**Table of elastic constant C44, shear modulus and mean nearest-neighbour distance for crystals of three elements**

Below are 14 crystals of three elements. For each one, UPET calculations at the PET-OMat-S level give the elastic constant C44, shear modulus and mean nearest-neighbour distance shown.

```
crystal	structure	C44 (GPa)	shear modulus (GPa)	mean nearest-neighbour distance (Å)
B2PN	P-4m2	227	195.33	1.74
HfTa5C6	P-3m1	217	184.10	2.24
Mg2CrB6	P6/mmm	91	136.95	1.97
W5Mo2N7	P-6m2	89	133.33	2.19
Hf4NbN5	I4/mmm	90	128.70	2.23
Ta2Co9Mo	R-3m	104	117.14	2.49
Ta2VOs	Heusler	83	93.67	2.74
Zr4Ir7Ge6	Im-3m	98	93.00	2.65
Co2NiTe4	spinel	28	31.08	2.49
NiCu4Ag2	I4mm	65	30.00	2.54
KOs2S6	Fd-3m	28	27.08	2.48
Al2InSb3	P3m1	21	22.69	2.72
GaInBi2	P3m1	13	15.13	2.85
Mg2HgTe3	I-4m2	16	11.61	2.83
```

GaInBi2 has the largest mean nearest-neighbour distance in the table, 2.85 Å, and B2PN has the smallest, 1.74 Å. In general, a larger mean nearest-neighbour distance goes with a lower shear modulus in this table.

Ta2VOs does not fit this tendency: its mean nearest-neighbour distance is larger than that of KOs2S6 (2.74 Å against 2.48 Å), yet its shear modulus is higher, 93.67 GPa against 27.08 GPa. Another exception appears for HfTa5C6 and W5Mo2N7. The mean nearest-neighbour distance of HfTa5C6 is larger than that of W5Mo2N7, at 2.24 Å versus 2.19 Å, but HfTa5C6 has a higher shear modulus: 184.10 GPa compared with 133.33 GPa.